## Calculated values for crystals that contain sulfur: band gap and effective electron mass

Collected below are the band gap and effective electron mass of 8 crystals that contain sulfur, obtained from r2SCAN+D3(BJ) calculations carried out with GPAW. Relaxation of the crystal structures had been carried out with r2SCAN before the present calculations. Unlike the other columns, the mean atomic mass requires no calculation, since it is fixed by the formula.

```
crystal,structure,mean atomic mass (u),band gap (eV),electron mass (mₑ)
CsRbCu2S4,Amm2,59,1.046,0.8
RbCuS2,Cmcm,53,1.093,0.7
NaAgGeS3,P2_1,50,1.845,0.3
LiAgGeS3,P2_1,47,2.051,0.4
K6ZnS4,P6_3mc,39,2.393,0.4
Na6ZnS4,P6_3mc,30,2.753,0.3
Na2S3,Cmc2_1,28,1.475,0.5
Li6ZnS4,P6_3mc,21,3.514,0.4
```

Down the group, the effective electron mass changes direction along the way: Li6ZnS4 0.4 mₑ, Na6ZnS4 0.3 mₑ, K6ZnS4 0.4 mₑ. Crystals with a larger band gap tend to have a smaller effective electron mass. Counter to this trend, the band gap of Li6ZnS4 (3.514 eV) is larger than that of NaAgGeS3 (1.845 eV), and yet the effective electron mass of Li6ZnS4 (0.4 mₑ) is larger than that of NaAgGeS3 (0.3 mₑ). The 3 crystals that contain sodium have a mean effective electron mass of 0.4 mₑ, compared with 0.5 mₑ for the rest.